The following table summarizes the density, lattice parameter c and band gap calculated for 8 crystals of space group R-3m that contain fluorine, where every calculation used PBEsol in CP2K 2026.2.

| crystal | density (g/cm³) | c (Å) | band gap (eV) |
|---|---|---|---|
| AgHF2 | 4.372 | 13.9428 | 1.38 |
| KHF2 | 1.894 | 14.4032 | 6.66 |
| KNaF2 | 2.683 | 17.3501 | 6.12 |
| RbNaF2 | 3.556 | 18.0532 | 5.60 |
| CsNaF2 | 4.217 | 18.6666 | 5.59 |
| BaHgCl2F2 | 4.833 | 19.4715 | 1.96 |
| Ba2NF | 5.514 | 20.0676 | 1.03 |
| BaHgF4 | 6.679 | 20.1082 | 2.09 |

In general, a larger band gap goes along with a lower density in this set. For BaHgF4 and AgHF2 the tendency does not hold. With 2.09 eV, the band gap of BaHgF4 is larger than the 1.38 eV of AgHF2, yet its density, 6.679 g/cm³, is higher than 4.372 g/cm³.

For the 3 crystals that contain barium, the mean band gap amounts to 1.69 eV, whereas the other crystals have a mean of 5.07 eV. Of all entries, KHF2 shows the largest band gap, 6.66 eV, and Ba2NF the smallest, 1.03 eV. Replacing one element by its heavier group neighbour lowers the band gap at each step of the series KNaF2 6.12 eV, RbNaF2 5.60 eV, CsNaF2 5.59 eV.